Calculated band gap, mean nearest-neighbour distance, lattice parameter b and density for crystals of space group P2_1/m that contain tin

Using the unnamed code with r2SCAN, I calculated the band gap, mean nearest-neighbour distance, lattice parameter b and density of 13 crystals of space group P2_1/m that contain tin, as listed below.

\begin{tabular}{lrrrr}
\hline
crystal & band gap (eV) & mean nearest-neighbour distance (Å) & b (Å) & density (g/cm³) \\
\hline
Ge2SnN4 & 1.62 & 1.8619 & 3.187 & 5.537 \\
SiSn2C & 0.00 & 2.0681 & 3.878 & 5.410 \\
GeSn2N4 & 0.98 & 1.9204 & 3.309 & 5.723 \\
GeSn2As4 & 0.00 & 2.5386 & 4.185 & 4.711 \\
SiSn2N4 & 1.53 & 1.8581 & 3.233 & 5.296 \\
TiSnO3 & 2.33 & 1.8872 & 3.670 & 4.913 \\
HfSnS4 & 0.56 & 2.5394 & 3.746 & 5.532 \\
SiGeSn2 & 0.21 & 2.5056 & 4.292 & 5.026 \\
SiGeSnN4 & 2.25 & 1.8012 & 3.119 & 5.038 \\
CuAg2Sn & 0.00 & 2.7501 & 4.587 & 9.536 \\
SiSn2Pb & 0.00 & 2.6385 & 4.468 & 6.034 \\
Si3Sn & 0.00 & 2.4275 & 3.952 & 3.627 \\
GeSn2P4 & 0.00 & 2.4211 & 4.023 & 3.753 \\
\hline
\end{tabular}

For the 4 crystals that contain nitrogen, the band gap averaged 1.59 eV, compared with 0.34 eV for the remaining ones. Crystals with a larger band gap mostly had a smaller lattice parameter b. This did not hold for SiGeSn2 compared with SiSn2C. With a larger band gap of 0.21 eV against 0.00 eV, SiGeSn2 still had a larger lattice parameter b, 4.292 Å against 3.878 Å.